Films that contain silicon: electron affinity and band gap

Here we look at 9 films that contain silicon. For each one, the electron affinity and band gap were calculated with rev-vdW-DF2, using CP2K. Before these calculations, the crystal structures were relaxed with a different method, PBEsol.

```
crystal          crystal structure              film  electron affinity (eV)  band gap (eV)
Y2Si2O7(010)                P2_1/c            16.2 Å                     2.7            4.1
SiO2(001)                 P4_12_12             8.8 Å                     4.3            4.0
SiC(10-10)                wurtzite  10.7 Å, H-capped                     2.3            2.9
Si3N4(0001)                 P6_3/m             5.8 Å                     4.1            2.3
MgSiN2(110)                  I-42d             4.9 Å                     3.3            1.9
SiGe3Sn2(11-20)               P3m1   4.2 Å, H-capped                     3.3            1.8
SiGe3(10-10)                P6_3mc  13.7 Å, H-capped                     3.4            0.6
SiGe(100)                     Iba2   6.8 Å, H-capped                     3.8            0.6
HfNiSi(110)           half-Heusler             4.0 Å                     3.9            0.2
```

If you compare the band gap with the electron affinity, you will not find any clear pattern here. The largest electron affinity in this table is that of SiO2(001), 4.3 eV, while the smallest is that of SiC(10-10), 2.3 eV.